### Formation energy, volume per atom, band gap and density of crystals of space group P-4m2 that contain oxygen, calculated values

The following table holds 10 crystals of space group P-4m2 that contain oxygen together with their formation energy, volume per atom, band gap and density, all calculated by me with PBE in VASP. The densities here are probably slightly too low, since PBE usually gives volumes slightly larger than measured.

| crystal | formation energy (eV/atom) | volume per atom (Å³) | band gap (eV) | density (g/cm³) |
|---|---|---|---|---|
| HfVO4 | -2.756 | 10.411 | 0.0 | 7.800 |
| ScTaO4 | -3.049 | 10.832 | 2.6 | 7.407 |
| HfNbO4 | -2.911 | 10.984 | 0.0 | 8.451 |
| Zr2HfMoO8 | -2.974 | 11.030 | 0.4 | 7.338 |
| ZrHfNb2O8 | -2.888 | 11.060 | 0.0 | 7.301 |
| YTaO4 | -3.055 | 11.681 | 2.4 | 7.910 |
| HfSn3O8 | -1.993 | 11.766 | 1.2 | 7.793 |
| Mn3IrO | -0.478 | 12.268 | 0.0 | 10.099 |
| LaTaO4 | -2.919 | 12.790 | 2.1 | 8.306 |
| ZnCdO2 | -1.194 | 14.562 | 0.0 | 5.981 |

In most cases, the crystal with the higher formation energy has the smaller band gap. The tendency does not hold for HfSn3O8 and HfNbO4: although the formation energy of HfSn3O8 (-1.993 eV/atom) is higher than that of HfNbO4 (-2.911 eV/atom), the band gap of HfSn3O8 (1.2 eV) is larger than that of HfNbO4 (0.0 eV). The 3 crystals that contain tantalum have a mean band gap of 2.4 eV. For the others the mean is 0.2 eV. When I follow one element down its group, the band gap decreases without exception: ScTaO4 2.6 eV, YTaO4 2.4 eV, LaTaO4 2.1 eV. Although Zr2HfMoO8 and LaTaO4 have nearly equal formation energies, -2.974 eV/atom and -2.919 eV/atom, their band gaps of 0.4 eV and 2.1 eV are clearly different.